The table below lists the volume per atom, band gap, effective hole mass and density of 8 crystals that contain aluminium, all calculated with revPBE in GPAW.

```
crystal             volume per atom (Å³)  band gap (eV)  hole mass (mₑ)  density (g/cm³)
Al3As2P (Imm2)                      23.0           1.56             0.3            3.149
YAl2GaN4 (P3m1)                     13.0           2.04             0.9            4.286
Al2GaB3P3N3 (P31m)                  12.0           0.94             0.4            3.354
LaAl2BiO6 (R32)                     11.4           2.62             1.8            7.260
BaHfAl2O6 (P4/mmm)                  11.0           2.07             2.3            7.048
AlGaInN3 (Imm2)                     10.6           1.12             0.6            6.593
LuAl2GaO6 (R3)                      10.5           3.50             3.4            6.219
ScAlGaN3 (I4mm)                     10.2           0.92             0.3            4.987
```

Compare YAl2GaN4 and BaHfAl2O6. Their band gap is almost equal, 2.04 eV and 2.07 eV, while the effective hole mass is 0.9 mₑ for YAl2GaN4 and 2.3 mₑ for BaHfAl2O6. As a rough rule, crystals with a larger band gap here also tend to have a larger effective hole mass, though not in every case. Al3As2P and Al2GaB3P3N3 go against the trend. The band gap is larger for Al3As2P (1.56 eV versus 0.94 eV), but the effective hole mass of Al3As2P (0.3 mₑ) is smaller than that of Al2GaB3P3N3 (0.4 mₑ).